For each of 7 crystals of space group I4/mmm, the table gives the density, minimum optical phonon frequency and volume per atom, computed with r2SCAN using the VASP code.

| crystal | density (g/cm³) | min. optical phonon at Γ (cm⁻¹) | volume per atom (Å³) |
|---|---|---|---|
| Sr4Bi2O | 5.9 | −42.4 | 31.723 |
| SrC2 | 3.2 | 197.8 | 19.127 |
| BaCu2S2 | 5.7 | 77.6 | 19.098 |
| Sr4Sb2O | 4.7 | −28.7 | 30.784 |
| ThTc2Si2 | 9.0 | 78.8 | 17.781 |
| Sr4As2O | 4.4 | 53.8 | 27.574 |
| Sr4P2O | 3.8 | 56.5 | 26.482 |

The volume per atom and the minimum optical phonon frequency pull in opposite directions for most of these crystals, a larger volume per atom generally coming with a lower minimum optical phonon frequency. The comparison of SrC2 with BaCu2S2 goes against the trend. With 19.127 Å³ to 19.098 Å³, SrC2 has the larger volume per atom, but with 197.8 cm⁻¹ to 77.6 cm⁻¹, its minimum optical phonon frequency is the higher of the two.

In the table of phonon frequencies, a negative value stands for an imaginary frequency, which means the structure is not stable in this form.